### Sulfur-doped crystals that contain selenium and their gap between filled and empty levels and substitution energy

The table lists the gap between filled and empty levels and substitution energy of 12 sulfur-doped crystals that contain selenium. All values were calculated with PBE in VASP.

| crystal | crystal structure | defect | gap between filled and empty levels (eV) | substitution energy (eV) |
|---|---|---|---|---|
| Cd4Te3Se | P3m1 | S-doped, cell of 32 atoms | 0.3 | -0.2 |
| Ge2SnTe2Se | P3m1 | S-doped, cell of 24 atoms | 0.3 | -0.1 |
| Na2Ga2Se3 | C2/m | S-doped, cell of 28 atoms | 1.2 | -0.1 |
| Bi2Sb4Te3Se6 | – | S-doped, sheet, cell of 30 atoms | 0.8 | 0.1 |
| As2Se3 | – | S-doped, sheet, cell of 30 atoms | 0.7 | 0.1 |
| Cd5Te4Se | Cm | S-doped, cell of 30 atoms | 0.5 | -0.2 |
| MgH2SeO5 | C2/c | S-doped, cell of 36 atoms | 3.5 | -3.2 |
| GeSe | – | S-doped, sheet, cell of 36 atoms | 1.1 | 0.0 |
| GaAgSe2 | I-42d | S-doped, cell of 32 atoms | 0.2 | -0.1 |
| Zn2Cd2Te3Se | R3m | S-doped, cell of 32 atoms | 0.4 | 0.1 |
| LaCuSeO | P4/nmm | S-doped, cell of 32 atoms | 1.6 | -0.1 |
| MgHgSe2 | P-4m2 | S-doped, cell of 32 atoms | 0.6 | -0.1 |

S-doped MgH2SeO5 has the largest gap between filled and empty levels, at 3.5 eV, and S-doped GaAgSe2 the smallest, at 0.2 eV. We find no clear link between the gap between filled and empty levels and the substitution energy here. For the 5 crystals that contain tellurium, the mean gap between filled and empty levels is 0.5 eV, against 1.3 eV for the rest.

All defects are neutral, and their energies refer to exchange of atoms with the pure elements.